**Sheets that contain selenium: layer spacing and effective electron mass**

The table below lists the layer spacing and effective electron mass of 10 sheets that contain selenium, all calculated with PBE+D3(BJ) in the unnamed code.

```
crystal         form  layer spacing (Å)  electron mass (mₑ)
BiSbTe2Se   3 layers               9.84                0.08
Bi2Se3      2 layers               9.53                0.10
Bi3SbTe5Se  3 layers              10.09                0.11
GaSe        3 layers               7.98                0.13
Ga2TeSe     3 layers               8.06                0.14
InSe        3 layers               8.38                0.14
Hg3AsSe3SI  3 layers               4.86                0.22
Sn2SeS3     2 layers               5.89                0.37
ZnSnSe2     2 layers               7.87                0.44
WMoSe4      2 layers               6.39                0.67
```

Among these crystals, Bi3SbTe5Se has the largest layer spacing, at 10.09 Å, while Hg3AsSe3SI has the smallest, at 4.86 Å. In most cases, a crystal with a larger effective electron mass than another has a smaller layer spacing. An example of an exception is provided by ZnSnSe2 and Hg3AsSe3SI. The effective electron mass is larger for ZnSnSe2 (0.44 mₑ) than for Hg3AsSe3SI (0.22 mₑ), but the layer spacing is larger for ZnSnSe2, at 7.87 Å against 4.86 Å. For the 3 entries that contain bismuth, the mean layer spacing comes to 9.82 Å. The other entries average 7.06 Å.